## Crystals that contain titanium compared by density of states near the Fermi level, Fermi velocity and mean nearest-neighbour distance

Below you'll find density of states near the Fermi level, Fermi velocity and mean nearest-neighbour distance for 11 crystals that contain titanium. These are calculated values (r2SCAN, run in the unnamed code).

| crystal | structure | DOS within 0.2 eV of the Fermi level (states/eV per atom) | mean Fermi velocity (×10⁵ m/s) | mean nearest-neighbour distance (Å) |
|---|---|---|---|---|
| TiCuO2 | R3m | 0.5 | 3.031 | 2.106 |
| LiTiPt2 | Heusler | 0.6 | 5.916 | 2.649 |
| TiCoN2 | P3m1 | 0.4 | 3.033 | 1.911 |
| TiWC2 | P-4m2 | 0.4 | 5.160 | 2.017 |
| TiTa3 | Cmmm | 1.5 | 3.494 | 2.844 |
| ZrTiSi2 | Pmmm | 0.5 | 4.966 | 2.713 |
| TiAlIr | I4mm | 0.7 | 2.596 | 2.621 |
| Ti2CN | P4/mmm | 0.3 | 6.280 | 2.138 |
| Ti2AlN | R-3m | 0.4 | 3.542 | 2.269 |
| TiNbN2 | Pmm2 | 0.6 | 2.868 | 2.176 |
| TiW3 | Cmmm | 0.7 | 4.911 | 2.732 |

TiTa3 has the largest mean nearest-neighbour distance in the table (2.844 Å), and TiCoN2 has the smallest mean nearest-neighbour distance (1.911 Å). Broadly, the crystals with a higher density of states near the Fermi level are the ones with a larger mean nearest-neighbour distance, though there are exceptions. One exception is TiCuO2 compared with Ti2AlN: the density of states near the Fermi level of TiCuO2 is higher (0.5 states/eV per atom against 0.4 states/eV per atom), but its mean nearest-neighbour distance is smaller, at 2.106 Å against 2.269 Å.